## Calculated volume per atom and minimum optical phonon frequency of crystals of space group I4mm

Calculations with SevenNet-l3i5 in SevenNet 0.13.0 provide the volume per atom and minimum optical phonon frequency of the 10 crystals of space group I4mm shown in the table below.

```
crystal    volume per atom (Å³)  min. optical phonon at Γ (cm⁻¹)
WSiO5                     15.40                             -170
SrCePdO4                  14.78                             -138
WSnO5                     19.25                             -134
ZrRuPb2O6                 13.69                             -123
SrCeNiO4                  13.30                             -109
CaCuPbO4                  12.69                              -84
SrCuPbO4                  13.45                              -74
CrAlMo                    13.95                              164
MnFeNi                    10.83                              196
FeCoNi                    10.91                              224
```

In general, the minimum optical phonon frequency decreases as the volume per atom increases, although the correspondence is not strict. CrAlMo departs from this trend. Its volume per atom is larger than that of SrCeNiO4 (13.95 Å³ against 13.30 Å³), yet its minimum optical phonon frequency is higher (164 cm⁻¹ against -109 cm⁻¹). In the phonon frequencies tabulated here, a negative entry denotes an imaginary frequency, which indicates that the structure is not stable in this form.